The values in the following table are the shear modulus, Poisson's ratio and density of states near the Fermi level of 15 crystals of two elements. I obtained them from PBEsol calculations carried out in GPAW.

```
crystal   structure  shear modulus (GPa)  Poisson's ratio  DOS within 0.2 eV of the Fermi level (states/eV per atom)
YIn       CsCl type                23.56             0.34                                                        0.5
InP       rock salt                40.47             0.30                                                        0.5
WMo2         I4/mmm               137.31             0.30                                                        0.6
TiAl3    Cu3Au type                74.34             0.23                                                        0.6
Ti3Ga         Fm-3m                35.42             0.37                                                        1.2
CaPd      CsCl type                21.21             0.35                                                        0.4
PtMo3    Cu3Au type               132.83             0.30                                                        0.8
Al3Ag    Cu3Au type                22.82             0.39                                                        0.3
SiSn      rock salt                23.83             0.36                                                        0.5
AlNi         P4/mmm                78.08             0.31                                                        0.4
ReO3      ReO3 type               132.46             0.28                                                        0.2
VB2          P6/mmm               253.65             0.17                                                        0.4
WGe         WC type               106.70             0.29                                                        0.3
W4C3           Cmmm               210.78             0.27                                                        0.4
LiPt3    Cu3Au type                96.80             0.30                                                        0.6
```

I see a general tendency for the shear modulus to be lower in crystals whose Poisson's ratio is higher. The shear modulus of WMo2 is higher than that of TiAl3 (137.31 GPa against 74.34 GPa), even though WMo2 has the higher Poisson's ratio (0.30 against 0.23). No crystal here exceeds the shear modulus of VB2, which is 253.65 GPa, and none falls below that of CaPd, which is 21.21 GPa.